Crystals of space group Cm: formation energy, density, volume per atom and band gap from calculation

VASP calculations at the LDA level supplied the formation energy, density, volume per atom and band gap of the 10 crystals of space group Cm collected here.

| crystal | formation energy (eV/atom) | density (g/cm³) | volume per atom (Å³) | band gap (eV) |
|---|---|---|---|---|
| Cd6TeSe5 | -0.50 | 5.86 | 28.25 | 0.255 |
| Sc5SbTe5Se4 | -1.21 | 5.46 | 26.36 | 0.222 |
| GaIn2P3 | -0.26 | 4.72 | 23.00 | 0.719 |
| AlGa2InP4 | -0.39 | 4.01 | 20.99 | 1.185 |
| TaNb5Sb6 | -0.19 | 9.33 | 20.40 | 0.000 |
| Pd8Ge4Sn3Pb | -0.50 | 10.29 | 17.20 | 0.000 |
| TaW3Si5 | -0.32 | 11.38 | 14.15 | 0.000 |
| SiGePb2O6 | -1.80 | 7.27 | 13.95 | 0.000 |
| BaTaNb2O6 | -2.68 | 7.86 | 12.68 | 0.000 |
| Cu5Mo | 0.19 | 9.69 | 11.81 | 0.000 |

Across the table, densities run from 4.01 g/cm³ for AlGa2InP4 to 11.38 g/cm³ for TaW3Si5. Crystals with a larger band gap tend to have a lower density. One pair that goes against it is Cd6TeSe5 and Sc5SbTe5Se4. Although Cd6TeSe5 has the larger band gap, 0.255 eV compared with 0.222 eV, its density of 5.86 g/cm³ is higher than the 5.46 g/cm³ of Sc5SbTe5Se4. Averaged over the 3 crystals that contain tantalum, the density comes to 9.52 g/cm³. For the others it is 6.76 g/cm³.

LDA tends to give band gaps that are smaller than the measured values.